**The degree of spin polarisation near the Fermi level and density of states near the Fermi level of crystals that contain sulfur, as calculated**

For 16 crystals that contain sulfur, I calculated the degree of spin polarisation near the Fermi level and density of states near the Fermi level with PBE+D3(BJ) in VASP, and the results are in the table below.

```json
[
  {"crystal": "VPbSe3S (P3m1)", "degree of spin polarisation (%)": 56.5, "DOS within 0.2 eV of the Fermi level (states/eV per atom)": 0.6},
  {"crystal": "NbVSe2S2 (P-6m2)", "degree of spin polarisation (%)": 28.2, "DOS within 0.2 eV of the Fermi level (states/eV per atom)": 0.7},
  {"crystal": "ZrVSe2S2 (Pm)", "degree of spin polarisation (%)": 73.2, "DOS within 0.2 eV of the Fermi level (states/eV per atom)": 0.5},
  {"crystal": "NbVS4 (Pm)", "degree of spin polarisation (%)": 35.1, "DOS within 0.2 eV of the Fermi level (states/eV per atom)": 0.6},
  {"crystal": "Sc2CuSeS3 (P-6m2)", "degree of spin polarisation (%)": 44.3, "DOS within 0.2 eV of the Fermi level (states/eV per atom)": 0.3},
  {"crystal": "VAlS4 (P-6m2)", "degree of spin polarisation (%)": 35.3, "DOS within 0.2 eV of the Fermi level (states/eV per atom)": 0.7},
  {"crystal": "VSnS4 (C2/m)", "degree of spin polarisation (%)": 58.8, "DOS within 0.2 eV of the Fermi level (states/eV per atom)": 0.4},
  {"crystal": "Fe4Te3S (Pmm2)", "degree of spin polarisation (%)": 1.6, "DOS within 0.2 eV of the Fermi level (states/eV per atom)": 0.7},
  {"crystal": "Fe4TeS3 (P4mm)", "degree of spin polarisation (%)": 7.0, "DOS within 0.2 eV of the Fermi level (states/eV per atom)": 0.6},
  {"crystal": "Hf2VS6 (C2/m)", "degree of spin polarisation (%)": 94.2, "DOS within 0.2 eV of the Fermi level (states/eV per atom)": 0.5},
  {"crystal": "TiVSeS3 (P3m1)", "degree of spin polarisation (%)": 41.6, "DOS within 0.2 eV of the Fermi level (states/eV per atom)": 0.4},
  {"crystal": "ZrVTe2S2 (P3m1)", "degree of spin polarisation (%)": 30.1, "DOS within 0.2 eV of the Fermi level (states/eV per atom)": 0.6},
  {"crystal": "VReTeS3 (P3m1)", "degree of spin polarisation (%)": 28.2, "DOS within 0.2 eV of the Fermi level (states/eV per atom)": 0.7},
  {"crystal": "CoSO (P3m1)", "degree of spin polarisation (%)": 17.3, "DOS within 0.2 eV of the Fermi level (states/eV per atom)": 1.0},
  {"crystal": "VSnSe2S2 (C2/m)", "degree of spin polarisation (%)": 48.3, "DOS within 0.2 eV of the Fermi level (states/eV per atom)": 0.6},
  {"crystal": "VSnSe3S (Cm)", "degree of spin polarisation (%)": 35.0, "DOS within 0.2 eV of the Fermi level (states/eV per atom)": 0.5}
]
```

Hf2VS6 has the highest degree of spin polarisation near the Fermi level in the table, at 94.2 %, and Fe4Te3S the lowest, at 1.6 %. There is a tendency for a higher density of states near the Fermi level to come with a lower degree of spin polarisation near the Fermi level. VAlS4 and Fe4TeS3 go the other way. The density of states near the Fermi level is 0.7 states/eV per atom for VAlS4 and 0.6 states/eV per atom for Fe4TeS3, so higher for VAlS4, but the degree of spin polarisation near the Fermi level of VAlS4 is higher, 35.3 % against 7.0 %.